Table: band gap, mean nearest-neighbour distance and density of crystals of space group P2/c

For 10 crystals of space group P2/c, the table lists band gap, mean nearest-neighbour distance and density. These are calculated values, obtained with rev-vdW-DF2 in VASP 6.6.1. The mean atomic mass isn't a calculated result, of course: it follows directly from the formula.

```
crystal  band gap (eV)  mean atomic mass (u)  mean nearest-neighbour distance (Å)  density (g/cm³)
ZrI4               1.7                119.76                               2.7851            4.924
PtSnSe4            0.0                104.95                               2.5697            7.255
ZrCl4              3.5                 46.60                               2.3985            2.842
HfCl4              3.8                 64.06                               2.3772            3.982
CrClO              1.3                 34.48                               2.0833            3.676
VClO               0.0                 34.13                               2.0736            3.676
Hg2TeO4            0.3                 84.68                               1.9836            7.336
Cd2SO4             1.6                 45.84                               1.7298            4.589
Mg2SO4             1.0                 20.67                               1.6587            2.230
Cu2SO4             0.9                 31.88                               1.6287            4.067
```

ZrI4 has the largest mean nearest-neighbour distance in the table, at 2.7851 Å, and Cu2SO4 the smallest, at 1.6287 Å. If you compare two crystals, the one with the larger mean nearest-neighbour distance usually has the higher mean atomic mass as well. ZrCl4 goes against this: its mean nearest-neighbour distance is larger than that of Hg2TeO4 (2.3985 Å against 1.9836 Å), yet its mean atomic mass is lower (46.60 u against 84.68 u).